## Calculated extinction coefficient at 193 nm and volume per atom for crystals of space group P4/mmm that contain nitrogen

Below are the extinction coefficient at 193 nm and volume per atom of 8 crystals of space group P4/mmm that contain nitrogen. All values were calculated with r2SCAN using VASP 6.6.1.

```
crystal	extinction coefficient at 193 nm	volume per atom (Å³)
CsCd4AsN2	1.4	22.64
LuY2AlN	1.7	21.05
Lu2YAlN	1.7	20.40
CsMg4AsN2	1.5	20.04
CaMg2SbN	1.8	18.60
CaMg2AsN	2.0	17.08
ZrVN2	1.5	10.94
Mg3BN3	0.8	10.61
```

At the top end of the volume per atom column is CsCd4AsN2 (22.64 Å³), and at the bottom end is Mg3BN3 (10.61 Å³). Put side by side, the extinction coefficient at 193 nm and volume per atom values show no clear pattern.